Overview of the calculated maximum gap near the Fermi level and maximum atomic spin moment of point defects in crystals that contain fluorine

The table lists the calculated maximum gap near the Fermi level and maximum atomic spin moment of 11 point defects in crystals that contain fluorine. All values were obtained with r2SCAN in VASP. The geometries were not relaxed in these calculations but had been optimized earlier with PBEsol.

| crystal | crystal structure | defect | max. gap near the Fermi level (eV) | max. spin moment of an atom (μB) |
|---|---|---|---|---|
| Mg3NiF8 | P2/m | F vacancy (site 1 of 4), cell of 23 atoms | 1.8 | 1.489 |
| CrF3 | R-3c | 12.5% Zn | 2.0 | 2.846 |
| Mg3Br4F2 | I4/mmm | Se-doped, cell of 36 atoms | 2.2 | 0.503 |
| SrCdF4 | R-3m | Ag-doped, cell of 24 atoms | 2.8 | 0.603 |
| PbF2 | Immm | Cu-doped, +1.6% biaxial strain in the (110) plane, cell of 24 atoms | 2.8 | 0.778 |
| MgF2 | P4_2/mnm | Se-doped, −1% biaxial strain in the (001) plane, cell of 24 atoms | 3.4 | 0.529 |
| SrCaF4 | R-3m | In-doped, −1.5% biaxial strain in the (0001) plane, cell of 24 atoms | 4.3 | 0.519 |
| Ba3CdF8 | Pm | Ba vacancy (site 1 of 3), cell of 23 atoms | 5.8 | 0.449 |
| Mg3CdF8 | Cmmm | Mg vacancy (site 2 of 2), cell of 23 atoms | 5.9 | 0.376 |
| Cs2HfF6 | P-3m1 | Cs vacancy, cell of 26 atoms | 8.3 | 0.101 |
| NaBF4 | Cmcm | Na vacancy, cell of 35 atoms | 9.1 | 0.109 |

With 9.1 eV, the Na vacancy in NaBF4 has the largest maximum gap near the Fermi level of all crystals in the table, whereas the maximum gap near the Fermi level of the F vacancy in Mg3NiF8 is smallest, at 1.8 eV. The maximum atomic spin moments and maximum gaps near the Fermi level in the table are broadly anticorrelated: crystals with a larger maximum atomic spin moment mostly show a smaller maximum gap near the Fermi level. This trend is not followed by Se-doped MgF2 and Se-doped Mg3Br4F2. For Se-doped MgF2, the maximum atomic spin moment is 0.529 μB and the maximum gap near the Fermi level is 3.4 eV, while for Se-doped Mg3Br4F2 they are 0.503 μB and 2.2 eV. Thus the maximum atomic spin moment of Se-doped MgF2 is larger, but its maximum gap near the Fermi level is larger.